Listed here are 12 crystals that contain fluorine with their volume per atom and electronic permittivity, calculated with PBE+D3(BJ) in VASP 6.6.1.

| crystal | structure | volume per atom (Å³) | electronic relative permittivity |
|---|---|---|---|
| BiTeF | P6_3mc | 26.7 | 9.7 |
| SbOF | P2_1/c | 15.6 | 4.5 |
| SbOF | Pnma | 16.4 | 4.2 |
| TiSnF8 | Cmmm | 13.2 | 2.6 |
| RbZnF3 | cubic perovskite | 14.4 | 2.5 |
| NbF5 | I4/m | 14.6 | 2.4 |
| BiAsF10 | P4/m | 15.0 | 2.4 |
| RbCdF3 | cubic perovskite | 17.9 | 2.4 |
| GeF4 | I4/mmm | 12.7 | 2.3 |
| AsF5 | I4/m | 13.7 | 2.2 |
| MgF2 | CdI2 type | 12.0 | 1.9 |
| MgB2F8 | P-3m1 | 12.0 | 1.8 |

Crystals with a higher electronic permittivity mostly have a larger volume per atom as well. An exception is TiSnF8. Its electronic permittivity is higher than that of NbF5 (2.6 against 2.4), but its volume per atom is smaller: 13.2 Å³ against 14.6 Å³. SbOF (P2_1/c) and RbCdF3 likewise depart from the trend. Of the two, SbOF (P2_1/c) has the higher electronic permittivity (4.5 and 2.4). The volume per atom of SbOF (P2_1/c) (15.6 Å³) is nonetheless smaller than that of RbCdF3 (17.9 Å³).